Table of mean nearest-neighbour distance and minimum optical phonon frequency across crystals of space group I-4m2

For 12 crystals of space group I-4m2 we calculated the mean nearest-neighbour distance and minimum optical phonon frequency with LDA, using GPAW. The results are collected in the table below.

\begin{tabular}{lrr}
\hline
crystal & mean nearest-neighbour distance (Å) & min. optical phonon at Γ (cm⁻¹) \\
\hline
MgHg2Te3 & 2.767 & 23.1 \\
Sc2SeS2 & 2.473 & 31.6 \\
MgCd2Te2S & 2.634 & 37.7 \\
Ga3SbAs2 & 2.482 & 57.2 \\
MgZn2Se3 & 2.435 & 62.4 \\
Al3Sb2As & 2.555 & 62.4 \\
Al3SbAs2 & 2.487 & 69.1 \\
Sc2SeO2 & 2.120 & 70.7 \\
Al2GaAs3 & 2.438 & 79.1 \\
HfGeO4 & 1.916 & 149.7 \\
ZrGeO4 & 1.916 & 165.6 \\
TiSi2C3 & 1.903 & 212.2 \\
\hline
\end{tabular}

Of the crystals listed, TiSi2C3 has the highest minimum optical phonon frequency (212.2 cm⁻¹) and MgHg2Te3 has the lowest minimum optical phonon frequency (23.1 cm⁻¹). In most rows, a larger mean nearest-neighbour distance is paired with a lower minimum optical phonon frequency. Treat this as a tendency, not a rule. A counterexample: Al3Sb2As (mean nearest-neighbour distance 2.555 Å, minimum optical phonon frequency 62.4 cm⁻¹) and Sc2SeS2 (mean nearest-neighbour distance 2.473 Å, minimum optical phonon frequency 31.6 cm⁻¹). The mean nearest-neighbour distance of Al3Sb2As is larger, yet its minimum optical phonon frequency is higher.